Collected below are 11 point defects in crystals that contain indium and their substitution energy and change in volume per atom, each value the result of a PET-OMat-S+D3(BJ) calculation in UPET 0.3.1.

| crystal | crystal structure | defect | substitution energy (eV) | change in volume (%) |
|---|---|---|---|---|
| Sc2InN3 | Immm | Al-doped, cell of 30 atoms | 2.212 | -1.6 |
| Al2In3As3P2 | R3m | Ge-doped, cell of 30 atoms | 0.805 | -1.3 |
| Ga3InTe4 | P3m1 | Zn-doped, cell of 32 atoms | 0.345 | -0.6 |
| InAs | zinc blende | S-doped, cell of 32 atoms | -0.720 | -0.1 |
| InN | wurtzite | Na-doped, cell of 48 atoms | 2.533 | 0.3 |
| InTe | P6_3/mmc | Pb-doped, −1.2% biaxial strain in the (0001) plane, cell of 32 atoms | 0.878 | 0.4 |
| Al2InAs3 | P3m1 | Mg-doped, −1% biaxial strain in the (0001) plane, cell of 24 atoms | 0.400 | 0.7 |
| In4As3P | P-43m | Ge-doped, cell of 32 atoms | 1.035 | 0.8 |
| In6SbAs2P3 | P3m1 | Sn-doped, cell of 36 atoms | 1.212 | 1.3 |
| In2SeS | P-6m2 | Sb-doped, cell of 32 atoms | 1.935 | 1.3 |
| GaInSe2 | P3m1 | Pb-doped, cell of 32 atoms | 1.144 | 2.0 |

As for substitution energy and change in volume per atom, the table gives no sign that one tracks the other. Pb-doped GaInSe2 tops the list for change in volume per atom with 2.0 %, while Al-doped Sc2InN3 comes last with -1.6 %.

All defects here are neutral, and their energies refer to atoms exchanged with the pure elements.